# Calculated shear modulus and Debye temperature of crystals of three elements

In this table, 8 crystals of three elements appear with their shear modulus and Debye temperature. None of the numbers were measured. All were calculated with PET-OMat-S in UPET 0.3.1.

<table>
<tr><th>crystal</th><th>shear modulus (GPa)</th><th>elastic Debye temperature (K)</th></tr>
<tr><td>Hg5Te4Se (Imm2)</td><td>14</td><td>138</td></tr>
<tr><td>Pb5TeSe4 (R-3m)</td><td>22</td><td>175</td></tr>
<tr><td>In5SbAs4 (I-4m2)</td><td>24</td><td>222</td></tr>
<tr><td>TaAlCu2 (P4/mmm)</td><td>64</td><td>352</td></tr>
<tr><td>NiAgIr2 (P4/mmm)</td><td>80</td><td>308</td></tr>
<tr><td>YCo6Ge6 (P6/mmm)</td><td>85</td><td>447</td></tr>
<tr><td>Mg2VO3 (Immm)</td><td>108</td><td>787</td></tr>
<tr><td>Sc4GaN5 (C2/m)</td><td>124</td><td>753</td></tr>
</table>

Of all entries, Sc4GaN5 has the highest shear modulus (124 GPa) and Hg5Te4Se the lowest (14 GPa). Across the table, a higher shear modulus is mostly found in crystals whose Debye temperature is higher. Not every pair follows this. TaAlCu2 has a higher Debye temperature than NiAgIr2, 352 K against 308 K, yet its shear modulus is lower: 64 GPa against 80 GPa.